On the mean nearest-neighbour distance, density and minimum direct gap of crystals of space group Cm

Calculations with PBEsol in VASP yield the mean nearest-neighbour distance, density and minimum direct gap of 11 crystals of space group Cm, which the table collects. Mean atomic masses are given by the formula of each crystal and are not calculated results.

| crystal | mean nearest-neighbour distance (Å) | density (g/cm³) | minimum direct gap (eV) | mean atomic mass (u) |
|---|---|---|---|---|
| Al5Ga3As4P4 | 2.36 | 3.6 | 0.4 | 48.0 |
| CaMg2ZnCd2Se6 | 2.56 | 4.3 | 1.4 | 71.1 |
| Al2In2BAs5 | 2.35 | 4.9 | 0.3 | 66.9 |
| Si5PbC6 | 1.90 | 5.1 | 1.0 | 35.0 |
| Zn3CdTe2SeS | 2.47 | 5.5 | 0.7 | 84.3 |
| Y2ScAlGaN5 | 2.11 | 5.5 | 1.4 | 39.0 |
| AlGaTe3 | 2.67 | 5.6 | 0.5 | 95.9 |
| Cd4Pb4SeS7 | 2.62 | 5.8 | 1.6 | 98.9 |
| LaY3O6 | 2.25 | 6.0 | 4.2 | 50.2 |
| ZrHf2TiO8 | 2.00 | 6.5 | 3.1 | 52.0 |
| Sc2GaIn2N5 | 2.20 | 6.7 | 1.9 | 45.9 |

The density ranges from 3.6 g/cm³ for Al5Ga3As4P4 to 6.7 g/cm³ for Sc2GaIn2N5. In most cases, where the minimum direct gap is larger, the density is higher too. CaMg2ZnCd2Se6 and AlGaTe3 go against this tendency: CaMg2ZnCd2Se6 has the larger minimum direct gap of the two (1.4 eV against 0.5 eV), yet its density, 4.3 g/cm³, is lower than that of AlGaTe3, 5.6 g/cm³. The tendency also fails for LaY3O6 and Sc2GaIn2N5. Of the two, LaY3O6 has the larger minimum direct gap, at 4.2 eV against 1.9 eV, while its density (6.0 g/cm³) is lower than that of Sc2GaIn2N5 (6.7 g/cm³). Among the crystals, 4 contain aluminium. Their densities average 4.9 g/cm³, those of the others 5.7 g/cm³.